The table below lists the gap between filled and empty levels and maximum atomic spin moment of 11 phosphorus-doped crystals, calculated with PBEsol in Quantum ESPRESSO.

```
crystal    crystal structure                     defect  gap between filled and empty levels (eV)  max. spin moment of an atom (μB)
Si3GeO8                 Cmmm  P-doped, cell of 24 atoms                                      0.70                              0.34
HfSiO4                 P-6m2  P-doped, cell of 36 atoms                                      1.02                              0.32
LiCrO2                  R-3m  P-doped, cell of 28 atoms                                      0.00                              2.35
Ca2SnO4                 Pbam  P-doped, cell of 28 atoms                                      0.16                              0.40
HfTi3O8                   Pm  P-doped, cell of 24 atoms                                      0.84                              0.41
NaAlH2CO5               Imma  P-doped, cell of 40 atoms                                      0.57                              0.16
Sr2In2O5                Ima2  P-doped, cell of 36 atoms                                      0.00                              0.39
Si2N2O                Cmc2_1  P-doped, cell of 30 atoms                                      0.92                              0.32
Li3NbO4                I-43m  P-doped, cell of 32 atoms                                      0.11                              0.30
ZnCdSiO4          I2_12_12_1  P-doped, cell of 28 atoms                                      0.67                              0.31
BaSrO2                 P-6m2  P-doped, cell of 36 atoms                                      0.63                              0.40
```

With 2.35 μB, the maximum atomic spin moment of P-doped LiCrO2 is the largest in this table. The maximum atomic spin moment of P-doped NaAlH2CO5, 0.16 μB, is the smallest. The gap between filled and empty levels and the maximum atomic spin moment vary here without any evident relation to each other.